Minimum direct gaps computed for a set of crystals of three elements

We calculated the minimum direct gaps of 16 crystals of three elements with WC. The runs were done in FLEUR. The table below collects the results. The geometries come from an earlier relaxation with PBEsol. The mean atomic mass is not a computed result. It follows directly from the chemical formula.

<table>
<tr><th>crystal</th><th>minimum direct gap (eV)</th><th>mean atomic mass (u)</th></tr>
<tr><td>LiAlH4 (P-43m)</td><td>5.1</td><td>6.33</td></tr>
<tr><td>ZrHfO4 (I4_1/a)</td><td>4.2</td><td>55.62</td></tr>
<tr><td>YNbO4 (P2/c)</td><td>3.7</td><td>40.97</td></tr>
<tr><td>KLiTe (P4/nmm)</td><td>2.5</td><td>57.88</td></tr>
<tr><td>Al2InP3 (I-4m2)</td><td>1.7</td><td>43.62</td></tr>
<tr><td>CdPbSe2 (P3m1)</td><td>1.5</td><td>119.39</td></tr>
<tr><td>ScCuS2 (P3m1)</td><td>1.5</td><td>43.16</td></tr>
<tr><td>In4SeS3 (Pm)</td><td>1.3</td><td>79.30</td></tr>
<tr><td>K2AuCl3 (P-3m1)</td><td>1.3</td><td>63.59</td></tr>
<tr><td>RbCdBr3 (cubic perovskite)</td><td>1.2</td><td>87.52</td></tr>
<tr><td>K5CuSb2 (R-3m)</td><td>1.0</td><td>62.82</td></tr>
<tr><td>Ba2AsCl (R-3m)</td><td>1.0</td><td>96.26</td></tr>
<tr><td>YNiBi (half-Heusler)</td><td>0.7</td><td>118.86</td></tr>
<tr><td>GaIn3P4 (P-43m)</td><td>0.7</td><td>67.26</td></tr>
<tr><td>ZnCdSe2 (P-4m2)</td><td>0.7</td><td>83.93</td></tr>
<tr><td>Pb3Te2Se (P-3m1)</td><td>0.5</td><td>159.30</td></tr>
</table>

At 5.1 eV, LiAlH4 shows the largest minimum direct gap of the set. Pb3Te2Se shows the smallest, with 0.5 eV. Crystals with a larger minimum direct gap tend to have a lower mean atomic mass. The trend is not strict. CdPbSe2 and GaIn3P4 form an exception. CdPbSe2 leads in minimum direct gap, with 1.5 eV against 0.7 eV. Its mean atomic mass is higher nonetheless, with 119.39 u against 67.26 u.